Comparing defect formation energy and maximum gap near the Fermi level among aluminium interstitials

We begin with a table of 9 aluminium interstitials. It shows the defect formation energy and maximum gap near the Fermi level of each crystal, calculated in GPAW 26.7.0 with r2SCAN.

| crystal | crystal structure | defect | defect formation energy (eV) | max. gap near the Fermi level (eV) |
|---|---|---|---|---|
| AlInS3 | R3c | Al interstitial, cell of 31 atoms | 1.98 | 0.6 |
| AlIn2Sb3 | P3m1 | Al interstitial, cell of 25 atoms | 2.24 | 0.3 |
| Al4InAs2P3 | R3m | Al interstitial, cell of 31 atoms | 3.51 | 0.6 |
| AlGa5Sb6 | P3m1 | Al interstitial, cell of 37 atoms | 2.56 | 0.5 |
| AlAs | wurtzite | Al interstitial, cell of 49 atoms | 5.00 | 1.1 |
| Al5AsP4 | I-4 | Al interstitial, cell of 41 atoms | 4.49 | 1.7 |
| Al4SbP3 | Cm | Al interstitial, cell of 33 atoms | 3.53 | 0.6 |
| AlIn2As3 | I-4m2 | Al interstitial, cell of 31 atoms | 3.45 | 0.4 |
| Al2PN | R3m | Al interstitial, cell of 29 atoms | 2.57 | 0.4 |

The defect formation energy ranges from 1.98 eV for the Al interstitial in AlInS3 to 5.00 eV for the Al interstitial in AlAs. Broadly speaking, the maximum gap near the Fermi level increases with the defect formation energy in this set, so that a higher defect formation energy generally means a larger maximum gap near the Fermi level.

Not every crystal fits this picture. For the Al interstitial in AlIn2As3 the defect formation energy is 3.45 eV, which is higher than the 1.98 eV of the Al interstitial in AlInS3, but for the Al interstitial in AlInS3 the maximum gap near the Fermi level is 0.6 eV, and that of the Al interstitial in AlIn2As3, 0.4 eV, is smaller. The 4 crystals that contain arsenic have a mean defect formation energy of 4.11 eV, while the others have a mean of 2.58 eV.

The defect energies below are for neutral defects, with atoms exchanged with the pure elements.